We ran LAK calculations in VASP for 15 crystals of space group I4/mmm. The table shows the resulting lattice parameter a, density of states near the Fermi level and Fermi velocity.

```
crystal,a (Å),DOS within 0.2 eV of the Fermi level (states/eV per atom),mean Fermi velocity (×10⁵ m/s)
Pt2Sn,4.044,0.343,10.641
Pt2Si,3.979,0.238,11.196
TaAl3,3.856,0.154,3.522
TiAl3,3.840,0.399,5.114
KO2,3.834,1.584,1.299
Al3W,3.822,0.584,4.476
CaMg2,3.734,0.446,7.586
TaNi3,3.656,0.388,4.317
HfAu2,3.602,0.529,3.567
TaSi2,3.286,0.249,8.583
Hf2Ag,3.246,0.324,5.480
Hf2Cu,3.199,0.416,4.103
Cr2In,3.059,0.744,3.531
Cr2Ga,2.980,0.742,3.191
Cr2Al,2.956,0.752,3.140
```

The Fermi velocity and the density of states near the Fermi level mostly run against each other: a higher Fermi velocity usually means a lower density of states near the Fermi level. Not all crystals follow this. CaMg2 has a higher Fermi velocity than TaAl3, 7.586 ×10⁵ m/s against 3.522 ×10⁵ m/s. Its density of states near the Fermi level, 0.446 states/eV per atom, is still higher than the 0.154 states/eV per atom of TaAl3. Compare TaAl3 and Cr2In. Their Fermi velocity is almost the same, 3.522 ×10⁵ m/s and 3.531 ×10⁵ m/s, but the density of states near the Fermi level differs: 0.154 states/eV per atom against 0.744 states/eV per atom. The highest density of states near the Fermi level is found for KO2 (1.584 states/eV per atom), the lowest density of states near the Fermi level for TaAl3 (0.154 states/eV per atom).